Calculated bulk modulus, elastic constant C44, effective electron mass and transverse speed of sound across crystals of space group P-3m1 that contain oxygen

The bulk modulus, elastic constant C44, effective electron mass and transverse speed of sound of 7 crystals of space group P-3m1 that contain oxygen fill the table below. None of these numbers is measured. The unnamed code computes them all with r2SCAN.

```
crystal    bulk modulus (GPa)  C44 (GPa)  electron mass (mₑ)  transverse speed of sound (km/s)
ScGa2InO6                 201     107.79               0.323                             3.870
LaLuAl2O6                 176     125.67               0.399                             3.293
ScAlCu2O4                 164      29.03               0.633                             3.537
ScGaCu2O4                 159      25.76               0.495                             3.175
AlInCu2O4                 158      27.48               0.553                             2.980
GaInCu2O4                 152      24.37               0.483                             2.712
ScInCu2O4                 145      19.84               0.515                             2.832
```

Where the elastic constant C44 is higher, the bulk modulus tends to be higher too. The trend does not hold for LaLuAl2O6 and ScGa2InO6. The elastic constant C44 of LaLuAl2O6 (125.67 GPa) exceeds that of ScGa2InO6 (107.79 GPa), while the bulk modulus of LaLuAl2O6 (176 GPa) is lower than the 201 GPa of ScGa2InO6. Swapping one element for its heavier neighbour in the same group lowers the elastic constant C44 each time: ScAlCu2O4 29.03 GPa, ScGaCu2O4 25.76 GPa, ScInCu2O4 19.84 GPa. The highest elastic constant C44 belongs to LaLuAl2O6 (125.67 GPa) and the lowest to ScInCu2O4 (19.84 GPa).